Minimum direct gaps across crystals of space group P-6

We calculate the minimum direct gaps of 6 crystals of space group P-6 with r2SCAN, running VASP, and collect the results in this table. Before these calculations, we relax all crystal structures with PBE. We derive the mean atomic mass from the chemical formula, not from the calculations.

\begin{tabular}{lrr}
\hline
crystal & mean atomic mass (u) & minimum direct gap (eV) \\
\hline
LaYBr3Cl3 & 72 & 3.9 \\
Si3Ge3N8 & 30 & 3.6 \\
Hf3Si3N8 & 52 & 2.7 \\
Zr3Si3N8 & 34 & 2.5 \\
BaHgPbSe3 & 130 & 1.2 \\
Ge3Sn3N8 & 49 & 1.0 \\
\hline
\end{tabular}

The mean atomic mass varies without any clear dependence on the minimum direct gap. The table's largest minimum direct gap belongs to LaYBr3Cl3 (3.9 eV), its smallest to Ge3Sn3N8 (1.0 eV).